## Results for crystals of three elements: minimum direct gaps

I used ABINIT 10.8.3 with PBEsol to calculate the minimum direct gaps for 6 crystals of three elements. The table gives the values I obtained. All structures were taken from an earlier relaxation with rev-vdW-DF2. The mean atomic mass follows from the formula of each crystal and was not obtained from the calculations.

| crystal | structure | minimum direct gap (eV) | mean atomic mass (u) |
|---|---|---|---|
| GeSnO2 | P4mm | 1.84 | 55.83 |
| GaSBr | Pmmn | 1.40 | 60.56 |
| MgGeO2 | P4mm | 2.09 | 32.23 |
| MoTeSe | P-6m2 | 1.06 | 100.84 |
| GePbO2 | P4mm | 1.79 | 77.96 |
| ZnGeO2 | P4mm | 2.18 | 42.50 |

When I compared the minimum direct gap with the mean atomic mass, a larger minimum direct gap was most of the time linked to a lower mean atomic mass. An example that breaks the pattern is GePbO2 compared with GaSBr. Its minimum direct gap (1.79 eV) is larger than that of GaSBr (1.40 eV), and still its mean atomic mass (77.96 u) is higher than the 60.56 u of GaSBr. Of all the crystals in the table, ZnGeO2 has the largest minimum direct gap (2.18 eV) and MoTeSe the smallest (1.06 eV).